The table below gives the lattice thermal conductivity at 300 K, shear modulus, Grüneisen parameter and entropy at 298 K of 11 crystals of space group P-43m, calculated with PET-OMAD-S in UPET.

```
crystal   lattice thermal conductivity at 300 K (W/(m K))  shear modulus (GPa)  Grüneisen parameter at 300 K  entropy at 298 K (J/(K·mol of atoms))
AlB3N4                                              133.6                  228                           1.0                                   5.70
Be4TeS3                                              46.8                   53                           0.8                                  18.58
Al3BAs4                                              59.8                   42                           0.6                                  25.72
Be4Te3S                                              38.0                   42                           1.0                                  24.21
Zn3BeSe4                                             15.9                   34                           0.8                                  32.41
Ga3InAs4                                             16.7                   33                           0.7                                  35.50
AlIn3P4                                              31.0                   32                           0.5                                  29.80
Zn3CdS4                                              15.9                   29                           0.7                                  31.08
ZnCd3S4                                              11.7                   21                           0.6                                  34.46
Cd4TeS3                                               5.8                   16                           0.5                                  39.13
Cd4Se3S                                               7.5                   15                           0.4                                  41.83
```

The shear modulus ranges from 15 GPa for Cd4Se3S up to 228 GPa for AlB3N4. The lattice thermal conductivity at 300 K and the shear modulus broadly rise together: entries whose lattice thermal conductivity at 300 K is higher mostly have a shear modulus that is higher too. An exception is AlIn3P4 compared with Zn3BeSe4: although the lattice thermal conductivity at 300 K of AlIn3P4 is higher (31.0 W/(m K) against 15.9 W/(m K)), its shear modulus is lower (32 GPa against 34 GPa). The 3 crystals that contain aluminium have a mean shear modulus of 101 GPa, against 30 GPa for the rest.